The table below lists the bulk modulus, Poisson's ratio and estimated Vickers hardness of 8 crystals that contain antimony, all calculated with MACE-MPA-0 in MACE 0.3.16.

```
crystal       structure  bulk modulus (GPa)  Poisson's ratio  estimated Vickers hardness (GPa)
Al3BSb2As2         Pmm2               67.86             0.33                               4.0
Al2GaInSbAs3         Cm               58.81             0.30                               4.1
Ga2SbAs           P-4m2               50.86             0.27                               4.1
AlGa2Sb3          I-4m2               50.50             0.28                               3.9
GaIn3SbP3           R3m               59.79             0.31                               3.9
GaInSb2             R3m               44.62             0.30                               3.2
AlBSbAs              Pm               74.83             0.33                               4.3
Ga2InSbAs2        I-4m2               51.21             0.29                               3.8
```

The Poisson's ratio and the bulk modulus mostly go up together in this table: a higher Poisson's ratio usually comes with a higher bulk modulus. Not all crystals follow this pattern. The Poisson's ratio is higher for GaInSb2 (0.30) than for Ga2SbAs (0.27), whereas the bulk modulus of GaInSb2 (44.62 GPa) is lower than that of Ga2SbAs (50.86 GPa).